Crystals that contain titanium: bulk modulus and Young's modulus

Bulk modulus and Young's modulus, calculated with PET-OMAD-S in UPET 0.3.1, for 10 crystals that contain titanium. Values are below. Mean atomic mass is not a calculated result. It follows from the formula.

```
crystal     structure  bulk modulus (GPa)  Young's modulus (GPa)  mean atomic mass (u)
Ti2NbN3        I4/mmm                 259                  367.8                    38
TiAl4Mo          C2/m                 123                  195.6                    42
TiNbAl4Cu2      P-4m2                 128                  142.7                    47
Zr3TiNb2N6         Pm                 255                  329.7                    49
Ti4AlCu3       I4/mmm                 116                   92.0                    51
Ti2WSi5Ge          C2                 159                  275.8                    55
TiVW2N2          Imm2                 263                  308.7                    82
TiTa             Cmmm                 134                   46.6                   114
TiAlAu2       Heusler                 143                   78.7                   117
TiZnIr2        P4/mmm                 230                  193.8                   124
```

- TiVW2N2 has the highest bulk modulus in the table, 263 GPa. Ti4AlCu3 has the lowest, 116 GPa.
- Where the bulk modulus is higher, the Young's modulus is mostly higher as well.
- TiAlAu2 and TiAl4Mo go against this. Bulk modulus: 143 GPa for TiAlAu2, 123 GPa for TiAl4Mo. Young's modulus: 78.7 GPa for TiAlAu2, 195.6 GPa for TiAl4Mo. So TiAlAu2 has the higher bulk modulus but the lower Young's modulus.